Crystals of three elements: band gap, shear modulus, density and Grüneisen parameter

Calculated values of band gap, shear modulus, density and Grüneisen parameter follow for 8 crystals of three elements. Method: PBEsol. Program: VASP 6.6.1.

| crystal | structure | band gap (eV) | shear modulus (GPa) | density (g/cm³) | Grüneisen parameter at 300 K |
|---|---|---|---|---|---|
| K8Se3S | Pm-3m | 2.14 | 9.03 | 2.245 | 1.3 |
| Rb3NbO8 | I-42m | 2.83 | 14.60 | 4.004 | 1.7 |
| Sc2AgRh | P4/mmm | 0.00 | 40.76 | 7.069 | 2.0 |
| La4P3Se | Pm-3m | 0.00 | 46.38 | 5.641 | 1.5 |
| InHO2 | Pmn2_1 | 1.97 | 66.56 | 6.182 | 1.1 |
| ZrInN2 | P4/mmm | 0.00 | 81.21 | 7.799 | 2.0 |
| TiRu6W | P4/mmm | 0.00 | 145.98 | 12.548 | 2.4 |
| ZrTiC2 | P4/mmm | 0.00 | 173.39 | 5.923 | 1.7 |

TiRu6W has the largest Grüneisen parameter in the table, at 2.4. InHO2 has the smallest, at 1.1. Sorting by density roughly sorts by Grüneisen parameter too. A higher density mostly means a larger Grüneisen parameter. Compare InHO2 and Rb3NbO8. Density: 6.182 g/cm³ and 4.004 g/cm³. Grüneisen parameter: 1.1 and 1.7. So InHO2 has the higher density but the smaller Grüneisen parameter.

Expect the PBEsol band gaps to be smaller than measured gaps, as is usual for this method.